# Crystals that contain tellurium: shear modulus, refractive index and transverse speed of sound

The table lists shear modulus, refractive index and transverse speed of sound for 9 crystals that contain tellurium. All values were obtained from PBE calculations in VASP 6.6.1.

| crystal | structure | shear modulus (GPa) | long-wavelength refractive index | transverse speed of sound (km/s) |
|---|---|---|---|---|
| SnTeO4 | Cmmm | 64.81 | 2.667 | 3.2 |
| MgTe | rock salt | 30.88 | 2.977 | 2.6 |
| CaTe | rock salt | 23.83 | 2.567 | 2.4 |
| Mg2Zn2TeSe3 | Fmm2 | 19.11 | 2.493 | 2.1 |
| Y2Te2S | P-6m2 | 16.06 | 2.699 | 1.9 |
| Mg5Te2SeS2 | I-4m2 | 15.24 | 2.210 | 2.2 |
| Na2TeO4 | Fddd | 15.20 | 1.656 | 2.1 |
| MgTe | wurtzite | 12.05 | 2.341 | 1.8 |
| Cs2Na2TeS | P2_1/m | 8.28 | 2.032 | 1.5 |

The data show a tendency for shear modulus to be higher where refractive index is higher. Compared with CaTe, Y2Te2S has a higher refractive index (2.699 versus 2.567) and yet a lower shear modulus (16.06 GPa versus 23.83 GPa).